### Values of minimum direct gaps for crystals of space group Cc

Below are 6 crystals of space group Cc with their minimum direct gaps. The values come from calculations with PBE+D3(BJ), run in GPAW 26.7.0. Before these calculations, all crystal structures had been relaxed with PBEsol. Unlike the other values, the mean atomic mass follows directly from the formula.

```
crystal,mean atomic mass (u),minimum direct gap (eV)
Al2GaSb3,81.5,1.006
Al2GaAs3,58.1,1.481
Cd4SiS6,60.9,1.542
In2S3,65.2,1.648
Al2GaP3,36.1,1.987
ZnP2O6,24.8,4.952
```

Most pairs of crystals follow one pattern. The one with the higher mean atomic mass has the smaller minimum direct gap. An exception is In2S3. It has a higher mean atomic mass than Al2GaAs3 (65.2 u and 58.1 u), yet a larger minimum direct gap (1.648 eV and 1.481 eV). Averaged over the 3 crystals that contain gallium, the minimum direct gap is 1.491 eV. For the others it is 2.714 eV.